### Density of states near the Fermi level, formation energy and volume per atom computed for crystals of space group I4/m

For 8 crystals of space group I4/m we compute the density of states near the Fermi level, formation energy and volume per atom with AM05, using SIESTA, and collect the results in the table below. The formula of each crystal fixes its mean atomic mass, so this column is not a computed result.

```json
[
  {"crystal": "Sr2TiNbO6", "DOS within 0.2 eV of the Fermi level (states/eV per atom)": 0.2, "formation energy (eV/atom)": -3.16, "volume per atom (Å³)": 12.5, "mean atomic mass (u)": 41},
  {"crystal": "Sr2HfRuO6", "DOS within 0.2 eV of the Fermi level (states/eV per atom)": 0.3, "formation energy (eV/atom)": -2.69, "volume per atom (Å³)": 12.8, "mean atomic mass (u)": 55},
  {"crystal": "Sr2HfTaO6", "DOS within 0.2 eV of the Fermi level (states/eV per atom)": 0.2, "formation energy (eV/atom)": -3.22, "volume per atom (Å³)": 13.3, "mean atomic mass (u)": 63},
  {"crystal": "Sr2ZrNbO6", "DOS within 0.2 eV of the Fermi level (states/eV per atom)": 0.2, "formation energy (eV/atom)": -3.24, "volume per atom (Å³)": 13.4, "mean atomic mass (u)": 46},
  {"crystal": "Re5As4", "DOS within 0.2 eV of the Fermi level (states/eV per atom)": 0.7, "formation energy (eV/atom)": 0.17, "volume per atom (Å³)": 16.5, "mean atomic mass (u)": 137},
  {"crystal": "Mo5As4", "DOS within 0.2 eV of the Fermi level (states/eV per atom)": 0.5, "formation energy (eV/atom)": -0.28, "volume per atom (Å³)": 16.6, "mean atomic mass (u)": 87},
  {"crystal": "Ta5As4", "DOS within 0.2 eV of the Fermi level (states/eV per atom)": 0.3, "formation energy (eV/atom)": -0.53, "volume per atom (Å³)": 18.1, "mean atomic mass (u)": 134},
  {"crystal": "Nb5As4", "DOS within 0.2 eV of the Fermi level (states/eV per atom)": 0.4, "formation energy (eV/atom)": -0.65, "volume per atom (Å³)": 18.3, "mean atomic mass (u)": 85}
]
```

- The formation energy spans a range from −3.24 eV/atom for Sr2ZrNbO6 to 0.17 eV/atom for Re5As4.
- The formation energy and the density of states near the Fermi level largely move together: where the formation energy is higher, the density of states near the Fermi level is usually higher too.
- Compare Ta5As4 with Nb5As4. The formation energy of Ta5As4 is higher (−0.53 eV/atom against −0.65 eV/atom), while its density of states near the Fermi level is lower (0.3 states/eV per atom against 0.4 states/eV per atom).